The formation energy, effective electron mass and effective hole mass of crystals of space group I2_12_12_1

Calculations with r2SCAN in the unnamed plane-wave code provided the formation energy, effective electron mass and effective hole mass of 13 crystals of space group I2_12_12_1, which are listed in the table below.

```json
[
  {"crystal": "ZnSnAsP", "formation energy (eV/atom)": -0.26, "electron mass (mₑ)": 0.06, "hole mass (mₑ)": 0.12},
  {"crystal": "MgPbAsP", "formation energy (eV/atom)": -0.25, "electron mass (mₑ)": 0.06, "hole mass (mₑ)": 0.14},
  {"crystal": "LiGaSeS", "formation energy (eV/atom)": -1.13, "electron mass (mₑ)": 0.32, "hole mass (mₑ)": 0.58},
  {"crystal": "LaHfNO2", "formation energy (eV/atom)": -3.11, "electron mass (mₑ)": 0.67, "hole mass (mₑ)": 1.16},
  {"crystal": "AlAgSeS", "formation energy (eV/atom)": -0.83, "electron mass (mₑ)": 0.21, "hole mass (mₑ)": 1.05},
  {"crystal": "MgSiAsP", "formation energy (eV/atom)": -0.47, "electron mass (mₑ)": 0.35, "hole mass (mₑ)": 0.32},
  {"crystal": "MgSiSbAs", "formation energy (eV/atom)": -0.24, "electron mass (mₑ)": 0.19, "hole mass (mₑ)": 0.22},
  {"crystal": "MgGeAsP", "formation energy (eV/atom)": -0.38, "electron mass (mₑ)": 0.40, "hole mass (mₑ)": 0.26},
  {"crystal": "MgSnAsP", "formation energy (eV/atom)": -0.41, "electron mass (mₑ)": 0.13, "hole mass (mₑ)": 0.27},
  {"crystal": "CdSnAsP", "formation energy (eV/atom)": -0.19, "electron mass (mₑ)": 0.03, "hole mass (mₑ)": 0.08},
  {"crystal": "Al3AgAsPTe2", "formation energy (eV/atom)": -0.52, "electron mass (mₑ)": 0.39, "hole mass (mₑ)": 0.67},
  {"crystal": "ZnSiSbAs", "formation energy (eV/atom)": -0.12, "electron mass (mₑ)": 0.09, "hole mass (mₑ)": 0.14},
  {"crystal": "LiInSeS", "formation energy (eV/atom)": -1.10, "electron mass (mₑ)": 0.28, "hole mass (mₑ)": 0.54}
]
```

Crystals with a higher formation energy tend to have a smaller effective hole mass. AlAgSeS and LiGaSeS run against this tendency. AlAgSeS has the higher formation energy of the two (-0.83 eV/atom and -1.13 eV/atom), while its effective hole mass is larger (1.05 mₑ and 0.58 mₑ).

The formation energy ranges from -3.11 eV/atom for LaHfNO2 to -0.12 eV/atom for ZnSiSbAs. The series MgSiAsP -0.47 eV/atom, MgGeAsP -0.38 eV/atom, MgSnAsP -0.41 eV/atom, MgPbAsP -0.25 eV/atom differs in only one element, taken from successive rows of the same group. The formation energy shows no steady trend along it. Averaged over the 9 crystals that contain arsenic, the formation energy is -0.32 eV/atom. For the remaining crystals the mean is -1.54 eV/atom.